Table of elastic constant C44, lattice thermal conductivity at 300 K and minimum direct gap, crystals that contain zinc

Calculated values (PBEsol, the unnamed code) of the elastic constant C44, lattice thermal conductivity at 300 K and minimum direct gap are tabulated for 9 crystals that contain zinc.

| crystal | structure | C44 (GPa) | lattice thermal conductivity at 300 K (W/(m K)) | minimum direct gap (eV) |
|---|---|---|---|---|
| ZnO | wurtzite | 36.05 | 48 | 0.7 |
| Zn5Cd2S7 | R3m | 23.02 | 9 | 1.4 |
| MgZn4Te5 | I-4m2 | 25.42 | 11 | 1.4 |
| Zn4Te2SeS | P3m1 | 22.18 | 8 | 0.4 |
| Mg2Zn2CdS5 | I-4m2 | 31.71 | 10 | 2.0 |
| Mg2ZnCdS4 | P3m1 | 16.45 | 8 | 1.9 |
| ZnCd3Te2Se2 | P3m1 | 13.73 | 5 | 0.2 |
| Mg3ZnSi2O8 | R-3m | 104.54 | 13 | 3.7 |
| Zn3Hg3Se2S4 | P3m1 | 18.29 | 2 | 0.2 |

Elastic constant C44: maximum for Mg3ZnSi2O8 (104.54 GPa), minimum for ZnCd3Te2Se2 (13.73 GPa). A higher elastic constant C44 tends to go with a higher lattice thermal conductivity at 300 K, though not in every case. Against the tendency, the lattice thermal conductivity at 300 K of Mg2Zn2CdS5 is lower than that of MgZn4Te5 (10 W/(m K) against 11 W/(m K)), although Mg2Zn2CdS5 has the higher elastic constant C44 (31.71 GPa against 25.42 GPa).